Here are 6 films with (101) faces, with their electron affinity, minimum direct gap and ionisation energy as calculated with LDA using VASP 6.6.1.

| crystal | crystal structure | film | electron affinity (eV) | minimum direct gap (eV) | ionisation energy (eV) |
|---|---|---|---|---|---|
| GeO2(101) | rutile | 4.8 Å | 5.2 | 3.4 | 8.55 |
| YClO(101) | P4/nmm | 6.6 Å | 2.4 | 4.3 | 6.70 |
| TlSe(101) | I4/mcm | 10.3 Å | 4.7 | 0.7 | 5.16 |
| Ge(101) | I4/mmm | 10.3 Å, H-capped | 4.0 | 1.3 | 4.48 |
| Mg4SiGe(101) | P4/mmm | 7.2 Å | 3.0 | 0.7 | 3.55 |
| C(101) | I4/mmm | 10.8 Å, H-capped | 1.1 | 3.1 | 3.22 |

Where the electron affinity is larger, the ionisation energy is mostly higher too. Ge(101) and YClO(101) go against this tendency. Ge(101) has the larger electron affinity (4.0 eV against 2.4 eV), yet its ionisation energy is lower than that of YClO(101): 4.48 eV compared with 6.70 eV. GeO2(101) tops the list for ionisation energy with 8.55 eV, while C(101) comes last with 3.22 eV.